Below are 13 crystals of space group P4/mmm that contain oxygen with their minimum direct gaps, calculated with PBE using FLEUR MaX-R8.1. The structures come from an earlier relaxation with r2SCAN. The mean atomic mass is set by the formula alone, not by the calculations.

| crystal | mean atomic mass (u) | minimum direct gap (eV) |
|---|---|---|
| BaHf2PbO6 | 80 | 3.7 |
| HfTiPb2O6 | 74 | 1.7 |
| HfSnSO2 | 72 | 0.7 |
| TiSnPb2O6 | 68 | 1.9 |
| Ba2TiPbO6 | 63 | 1.3 |
| BaZr2PbO6 | 62 | 3.5 |
| BaTi2PbO6 | 54 | 2.0 |
| Ce3ZrO8 | 53 | 2.0 |
| Ba2ZrTiO6 | 51 | 2.4 |
| BaSrZr2O6 | 50 | 3.3 |
| SrCaSn2O6 | 46 | 2.5 |
| Sr2ScNbO6 | 41 | 1.0 |
| BaCaTi2O6 | 37 | 2.1 |

The minimum direct gap is largest for BaHf2PbO6 (3.7 eV) and smallest for HfSnSO2 (0.7 eV). Sorting by minimum direct gap leaves the mean atomic mass scattered without a visible pattern. The mean minimum direct gap is 2.6 eV among the 7 crystals that contain barium and 1.6 eV among the others.